### Crystals that contain scandium: Poisson's ratio, elastic constant C13, c-axis Drude plasma energy and basal-plane product of resistivity and mean free path

The Poisson's ratio, elastic constant C13, c-axis Drude plasma energy and basal-plane product of resistivity and mean free path given here for 14 crystals that contain scandium were obtained by calculation, using PBEsol as implemented in the unnamed plane-wave code.

```
crystal,structure,Poisson's ratio,C13 (GPa),c-axis Drude plasma energy (eV),basal-plane product of resistivity and mean free path (×10⁻¹⁶ Ω m²)
ScHfN2,R-3m,0.20,131.0,6.81,10.35
ScTiN2,P4/mmm,0.20,117.2,6.19,9.88
ScTiN2,R-3m,0.20,135.4,5.82,9.84
Sc2Ge,P6_3/mmc,0.30,40.4,4.99,18.97
ScS,NiAs type,0.24,83.8,4.59,16.43
Sc2GaCu,P4/mmm,0.29,76.6,4.31,10.87
ScSe,NiAs type,0.25,73.9,4.21,17.98
Sc2ZnGa,P4/mmm,0.26,71.6,3.76,14.22
Sc2PSe,R-3m,0.23,62.9,3.67,12.76
Y2Sc2O,P4/mmm,0.24,60.9,3.66,13.27
Sc2AlGa,P4/mmm,0.30,73.9,3.62,19.41
ScNbC2,R-3m,0.21,132.3,3.26,26.22
Sc2GeTe,R-3m,0.26,53.7,2.65,37.12
Sc2TeSe,R-3m,0.30,59.5,1.86,16.27
```

As a general tendency, the elastic constant C13 is lower where the Poisson's ratio is higher. Sc2GaCu and Y2Sc2O go against this tendency. The Poisson's ratio of Sc2GaCu (0.29) is higher than that of Y2Sc2O (0.24), yet its elastic constant C13 (76.6 GPa) is higher than the elastic constant C13 of Y2Sc2O (60.9 GPa). Another case is Sc2AlGa, whose Poisson's ratio of 0.30 is higher than the 0.26 of Sc2GeTe, while its elastic constant C13, 73.9 GPa, is higher than the 53.7 GPa of Sc2GeTe.